Each of the 11 point defects in crystals that contain tungsten below appears with its gap between filled and empty levels and defect formation energy, computed with r2SCAN+rVV10 in VASP.

| crystal | crystal structure | defect | gap between filled and empty levels (eV) | defect formation energy (eV) |
|---|---|---|---|---|
| WMoSe4 | C2/m | W-on-Se antisite (site 4 of 4), cell of 24 atoms | 0.000 | 6.2 |
| WMo3Se8 | Pmm2 | Se-on-Mo antisite (site 1 of 3), cell of 24 atoms | 0.000 | 5.5 |
| WSe2 | P6_3/mmc | W-on-Se antisite, cell of 24 atoms | 0.000 | 5.3 |
| WMoTeSe3 | P3m1 | W-on-Te antisite, cell of 24 atoms | 0.000 | 4.9 |
| WMo3Te5S3 | Cm | Mo vacancy (site 1 of 3), cell of 23 atoms | 0.101 | 3.9 |
| WMoTe3S | P3m1 | Mo vacancy, cell of 23 atoms | 0.000 | 3.9 |
| W4Se7S | Pm | Se vacancy (site 5 of 7), cell of 23 atoms | 0.556 | 3.3 |
| WMo2Te4Se2 | P-6m2 | Mo vacancy, cell of 35 atoms | 0.000 | 3.2 |
| WSeS | P6_3mc | Se vacancy, cell of 23 atoms | 0.489 | 3.0 |
| WMoTe2Se2 | P3m1 | Mo-on-W antisite (site 1 of 2), cell of 36 atoms | 0.566 | −0.6 |
| W4Te7Se | Cm | O interstitial, cell of 25 atoms | 0.873 | −1.1 |

The defect formation energy ranges from −1.1 eV for the O interstitial in W4Te7Se to 6.2 eV for the W-on-Se antisite in WMoSe4. Across the table, defect formation energy and gap between filled and empty levels tend to move in opposite directions: where the defect formation energy is higher, the gap between filled and empty levels is mostly smaller. For the Mo vacancy in WMo3Te5S3 and the Mo vacancy in WMo2Te4Se2, the tendency is reversed. Although the Mo vacancy in WMo3Te5S3 has the higher defect formation energy (3.9 eV against 3.2 eV), its gap between filled and empty levels of 0.101 eV is larger than that of the Mo vacancy in WMo2Te4Se2, 0.000 eV. All defects here carry no charge. Their energies refer to atoms exchanged with the pure elements.